A look at minimum optical phonon frequency, mean nearest-neighbour distance and maximum zone-centre phonon frequency without LO shift in crystals with the cubic Laves structure

Here are 10 crystals with the cubic Laves structure with their minimum optical phonon frequency, mean nearest-neighbour distance and maximum zone-centre phonon frequency without LO shift. Every value comes from a PET-OMAD-S calculation run in UPET 0.3.1.

| crystal | min. optical phonon at Γ (cm⁻¹) | mean nearest-neighbour distance (Å) | max. phonon at Γ, no LO shift (cm⁻¹) |
|---|---|---|---|
| Cu2Pt | 59.0 | 2.4967 | 393.65 |
| HfCo2 | 108.4 | 2.5312 | 323.40 |
| LuNi2 | 107.0 | 2.6105 | 289.89 |
| LaNi2 | 97.4 | 2.7048 | 231.69 |
| ZrIr2 | -90.0 | 2.7463 | 265.09 |
| ScPt2 | -56.5 | 2.7747 | 273.71 |
| NaZn2 | 96.1 | 2.8182 | 211.85 |
| Au2Pb | -33.6 | 2.9714 | 176.52 |
| LaMg2 | 41.8 | 3.2479 | 281.48 |
| LaSc2 | -134.8 | 3.3241 | 147.97 |

Crystals with a higher maximum zone-centre phonon frequency without LO shift tend to have a smaller mean nearest-neighbour distance, though not in every case. LaMg2 and LaNi2 go against this trend. LaMg2 has the higher maximum zone-centre phonon frequency without LO shift (281.48 cm⁻¹ against 231.69 cm⁻¹), yet its mean nearest-neighbour distance is larger, at 3.2479 Å against 2.7048 Å. No crystal in the table exceeds the mean nearest-neighbour distance of LaSc2, at 3.3241 Å, and none falls below that of Cu2Pt, at 2.4967 Å. Phonon frequencies below zero in the table are really imaginary ones, listed as negative numbers for convenience. Wherever they appear, the structure as given is not stable.